Table of Poisson's ratio, shear modulus and formation energy: crystals of space group P3m1

The Poisson's ratio, shear modulus and formation energy of 10 crystals of space group P3m1 were computed with GPAW, using PBEsol, and are shown in the following table.

\begin{tabular}{lrrr}
\hline
crystal & Poisson's ratio & shear modulus (GPa) & formation energy (eV/atom) \\
\hline
WMoSiC & 0.2515 & 171.09 & -0.1137 \\
BaGaGeH & 0.1900 & 38.03 & -0.5405 \\
Ge3Sn2C & 0.2728 & 37.78 & 0.4135 \\
Ga5InAs6 & 0.2659 & 36.49 & -0.2788 \\
Al2SbAs & 0.2767 & 32.09 & -0.2364 \\
Ge2SnSe2S & 0.2338 & 31.85 & -0.3196 \\
Al2InSb3 & 0.2717 & 26.14 & -0.0965 \\
MgHg2S3 & 0.3752 & 16.02 & -0.6168 \\
Cd4TeSeS2 & 0.3703 & 15.00 & -0.5250 \\
Ca2SbCl & 0.3563 & 9.39 & -1.4895 \\
\hline
\end{tabular}

No crystal in the table exceeds the shear modulus of WMoSiC, which is 171.09 GPa, and none falls below that of Ca2SbCl, which is 9.39 GPa. In most cases, the crystals with a higher Poisson's ratio are those with a lower shear modulus. Compare Ge3Sn2C with Ge2SnSe2S. The Poisson's ratio of Ge3Sn2C is higher (0.2728 against 0.2338), while its shear modulus is higher (37.78 GPa against 31.85 GPa), contrary to the tendency.